Computed band gap, electron affinity and ionisation energy for films with (100) faces

This table covers 7 films with (100) faces. The band gap, electron affinity and ionisation energy shown for each were computed with HSEsol, and the runs were done in the unnamed plane-wave code. The structures used here come from an earlier relaxation with HSE06.

| crystal | crystal structure | film | band gap (eV) | electron affinity (eV) | ionisation energy (eV) |
|---|---|---|---|---|---|
| Zn2GeSnAs4(100) | I-4 | 14.4 Å | 0.85 | 4.5 | 5.40 |
| MgSn2Pb2Se5(100) | Imm2 | 8.3 Å | 1.47 | 3.3 | 4.81 |
| Mg2InCuS4(100) | I-42m | 5.6 Å | 2.05 | 3.5 | 5.57 |
| MgZn2Hg2Te5(100) | I-4m2 | 4.5 Å | 2.26 | 3.4 | 5.61 |
| Zn4CdTeSe4(100) | Imm2 | 8.2 Å | 2.36 | 3.7 | 6.02 |
| Zn4CdTe4Se(100) | Imm2 | 8.6 Å | 2.49 | 3.4 | 5.91 |
| ScHfTaO6(100) | P4_2nm | 9.6 Å | 5.26 | 3.6 | 8.89 |

- Crystals with a higher ionisation energy mostly have a larger band gap as well, though the trend is not strict.
- One exception is Zn2GeSnAs4(100), with an ionisation energy of 5.40 eV and a band gap of 0.85 eV, compared with MgSn2Pb2Se5(100), with an ionisation energy of 4.81 eV and a band gap of 1.47 eV. Its ionisation energy is higher, but its band gap is smaller.
- The ionisation energy spans from 4.81 eV for MgSn2Pb2Se5(100) to 8.89 eV for ScHfTaO6(100).
- The mean ionisation energy is 5.33 eV for the 3 crystals that contain magnesium and 6.55 eV for all others.